# Crystals of space group P3m1: calculated minimum optical phonon frequency and bulk modulus

Calculated values of minimum optical phonon frequency and bulk modulus are given below for 9 crystals of space group P3m1. All were obtained with PET-MAD-S 1.6 in UPET.

\begin{tabular}{lrr}
\hline
crystal & min. optical phonon at Γ (cm⁻¹) & bulk modulus (GPa) \\
\hline
Zn6BeHgS8 & 23 & 74 \\
Ta2Nb3VN6 & 79 & 291 \\
Ti2AlPt & 88 & 129 \\
ZnSnAs2 & 48 & 55 \\
ZrHf3Nb2N6 & 70 & 225 \\
Mg5HgTe3S3 & 22 & 44 \\
Ca2PCl & 99 & 39 \\
Hf2TaSi3C6 & 42 & 186 \\
Hf2VCN2 & 98 & 228 \\
\hline
\end{tabular}

No clear relation between the bulk modulus and the minimum optical phonon frequency is found in this table. A mean bulk modulus of 248 GPa is obtained for the 3 crystals that contain nitrogen, compared with 88 GPa for the rest. Of the crystals listed, Ta2Nb3VN6 has the highest bulk modulus, at 291 GPa, and Ca2PCl the lowest, at 39 GPa.